### Calculated transverse speed of sound, longitudinal speed of sound, Poisson's ratio and formation energy of crystals that contain cobalt

Consider the following 10 crystals that contain cobalt. Their transverse speed of sound, longitudinal speed of sound, Poisson's ratio and formation energy were calculated using MACE at the MACE-MPA-0 level, and the results are given in the table.

<table>
<tr><th>crystal</th><th>structure</th><th>transverse speed of sound (km/s)</th><th>longitudinal speed of sound (km/s)</th><th>Poisson's ratio</th><th>formation energy (eV/atom)</th></tr>
<tr><td>Al5Co2PtRu2</td><td>P4mm</td><td>3.47</td><td>6.27</td><td>0.2795</td><td>−0.714</td></tr>
<tr><td>Al2CoNi</td><td>Imm2</td><td>3.79</td><td>6.97</td><td>0.2904</td><td>−0.625</td></tr>
<tr><td>Al8Co3NiCu3Pt</td><td>Pmm2</td><td>2.94</td><td>5.95</td><td>0.3382</td><td>−0.505</td></tr>
<tr><td>CoIrRuW</td><td>Pmmm</td><td>3.37</td><td>5.90</td><td>0.2579</td><td>−0.129</td></tr>
<tr><td>Mg2Co2N</td><td>P4/mmm</td><td>3.10</td><td>6.01</td><td>0.3182</td><td>0.006</td></tr>
<tr><td>CoTc3</td><td>Cu3Au type</td><td>3.45</td><td>6.62</td><td>0.3140</td><td>0.032</td></tr>
<tr><td>CoRh</td><td>Fd-3m</td><td>3.40</td><td>6.09</td><td>0.2726</td><td>0.076</td></tr>
<tr><td>CoCuMo6</td><td>Pm-3</td><td>3.06</td><td>6.29</td><td>0.3449</td><td>0.082</td></tr>
<tr><td>Fe3Co2Cu7</td><td>P-4m2</td><td>2.67</td><td>5.18</td><td>0.3184</td><td>0.148</td></tr>
<tr><td>Co5CuAg6</td><td>P3m1</td><td>2.07</td><td>4.23</td><td>0.3424</td><td>0.284</td></tr>
</table>

As a general tendency, where the formation energy is higher, the transverse speed of sound is lower. This does not hold for every pair. Although the formation energy of CoRh (0.076 eV/atom) is higher than that of Al8Co3NiCu3Pt (−0.505 eV/atom), the transverse speed of sound of CoRh is higher: 3.40 km/s against 2.94 km/s. Splitting the table, the mean formation energy is −0.615 eV/atom for the 3 crystals that contain aluminium and 0.071 eV/atom for the remaining ones. No crystal in the table exceeds the formation energy of Co5CuAg6, which is 0.284 eV/atom, and none falls below that of Al5Co2PtRu2, which is −0.714 eV/atom.